Data set: volume per atom, maximum zone-centre phonon frequency without LO shift and bulk modulus of crystals that contain boron

For 15 crystals that contain boron, we report the volume per atom, maximum zone-centre phonon frequency without LO shift and bulk modulus as obtained from calculations with PBE, run in the unnamed plane-wave code. The mean atomic mass is included for reference and comes from the formula, not from the calculations.

| crystal | volume per atom (Å³) | mean atomic mass (u) | max. phonon at Γ, no LO shift (cm⁻¹) | bulk modulus (GPa) |
|---|---|---|---|---|
| In2BSb2P (P3m1) | 26.831 | 86 | 495.8 | 53.07 |
| GaInBAs3 (P3m1) | 22.224 | 70 | 598.1 | 64.56 |
| GaB2Sb2As (P3m1) | 20.195 | 68 | 598.3 | 70.16 |
| InBP2 (P3m1) | 18.380 | 47 | 691.5 | 80.36 |
| Al3BP4 (P-43m) | 18.368 | 27 | 562.9 | 95.19 |
| In5BN6 (Cm) | 13.858 | 56 | 660.2 | 139.25 |
| YInB2N4 (Cm) | 12.843 | 35 | 1242.7 | 83.86 |
| InB3O6 (C2) | 12.448 | 24 | 1483.2 | 90.44 |
| AuB3O6 (C2) | 12.446 | 33 | 1469.9 | 88.49 |
| LaGaB2O6 (R3) | 12.039 | 33 | 1216.4 | 100.96 |
| ScNb2VB4 (Amm2) | 11.207 | 41 | 774.0 | 218.24 |
| BPO4 (I-4) | 10.998 | 18 | 1087.5 | 58.52 |
| B4P3N (R3m) | 10.379 | 19 | 958.9 | 180.37 |
| Al3BN4 (P-43m) | 9.392 | 18 | 750.1 | 221.06 |
| B2PN (P-4m2) | 8.777 | 17 | 895.1 | 220.51 |

Among the crystals listed, the highest bulk modulus belongs to Al3BN4 (221.06 GPa) and the lowest bulk modulus to In2BSb2P (53.07 GPa). As a rule, though not without exceptions, the crystals whose bulk modulus is higher are those whose volume per atom is smaller.

An example that runs the other way is Al3BP4, whose bulk modulus of 95.19 GPa is higher than the 58.52 GPa of BPO4, while its volume per atom, 18.368 Å³, is larger than the 10.998 Å³ found for BPO4. Taken together, the 5 crystals in the table that contain nitrogen reach a mean bulk modulus of 169.01 GPa, while the others average 92.00 GPa.